### Table: lattice parameter b, lattice parameter c and shear modulus of crystals of space group Cmmm that contain fluorine

The table below lists the lattice parameter b, lattice parameter c and shear modulus of 7 crystals of space group Cmmm that contain fluorine, calculated with PBEsol in Quantum ESPRESSO. The mean atomic mass is not a result of the calculations. It follows directly from the chemical formula.

```
crystal	b (Å)	mean atomic mass (u)	c (Å)	shear modulus (GPa)
MgFeF4	6.8262	26.02	3.0181	36.1
MgCoF4	6.5820	26.54	3.1190	41.0
MnZnCl2F2	8.2777	38.20	3.3916	26.1
CaCdF4	7.2923	38.08	3.5336	21.8
Na2YS2F	8.2230	36.33	4.3662	27.6
Na2YSe2F	8.5284	51.97	4.3979	24.8
Na2YTe2F	9.0556	68.18	4.4545	20.2
```

The highest shear modulus here is that of MgCoF4, 41.0 GPa, and the lowest is found for Na2YTe2F, 20.2 GPa. Crystals with a higher mean atomic mass tend to have a lower shear modulus, although the trend is not perfect. Compare MgCoF4 with MgFeF4: MgCoF4 has the higher mean atomic mass (26.54 u against 26.02 u) but the higher shear modulus (41.0 GPa against 36.1 GPa). Of the crystals in the table, 3 contain sodium. Their mean shear modulus is 24.2 GPa, whereas that of the rest is 31.2 GPa. The series Na2YS2F 27.6 GPa, Na2YSe2F 24.8 GPa, Na2YTe2F 20.2 GPa differs in one element only, taken successively down its group. Along it, the shear modulus falls each time.